We calculated the outward shift of the neighbours and maximum shift of a host atom of 13 antimony vacancies in crystals that contain arsenic with PBEsol, using VASP, and collect the results in the table below.

| crystal | crystal structure | defect | mean outward shift of neighbours (Å) | max. shift of a host atom (Å) |
|---|---|---|---|---|
| Al2Ga3Sb4As | R3m | Sb vacancy (site 3 of 4), cell of 29 atoms | -0.33 | 1.27 |
| Al3Sb2As | P3m1 | Sb vacancy (site 4 of 4), cell of 35 atoms | -0.54 | 0.95 |
| In4Sb2AsP | Pmm2 | Sb vacancy (site 2 of 2), cell of 31 atoms | -0.30 | 0.73 |
| Al8Sb3AsP4 | R3m | Sb vacancy, cell of 31 atoms | -0.26 | 0.71 |
| Ga3SbAsP | Imm2 | Sb vacancy, cell of 29 atoms | -0.52 | 0.65 |
| Al3GaSb2As2 | Pm | Sb vacancy (site 1 of 2), cell of 31 atoms | -0.23 | 0.63 |
| Al5GaSb2As4 | Cm | Sb vacancy (next to 3 Al and 1 Ga), cell of 23 atoms | -0.24 | 0.59 |
| GaIn2SbAs2 | P3m1 | Sb vacancy, cell of 23 atoms | -0.29 | 0.53 |
| Al7Sb2As2P3 | R3m | Sb vacancy (site 1 of 2), cell of 55 atoms | -0.23 | 0.48 |
| In3SbAs2 | P3m1 | Sb vacancy, cell of 23 atoms | -0.24 | 0.47 |
| In4SbAs3 | P-43m | Sb vacancy, cell of 31 atoms | -0.40 | 0.40 |
| Cu4SbAs | P4mm | Sb vacancy, cell of 23 atoms | -0.07 | 0.11 |
| Cu8Sb3As | P4mm | Sb vacancy (site 2 of 3), cell of 23 atoms | 0.00 | 0.07 |

The outward shift of the neighbours ranges from -0.54 Å for the Sb vacancy in Al3Sb2As to 0.00 Å for the Sb vacancy in Cu8Sb3As. For the majority of entries, a crystal whose outward shift of the neighbours is larger than that of another has a smaller maximum shift of a host atom. This trend is not without exceptions. The Sb vacancy in Al3GaSb2As2 has a larger outward shift of the neighbours than the Sb vacancy in In4SbAs3 (-0.23 Å against -0.40 Å), yet its maximum shift of a host atom is larger (0.63 Å against 0.40 Å).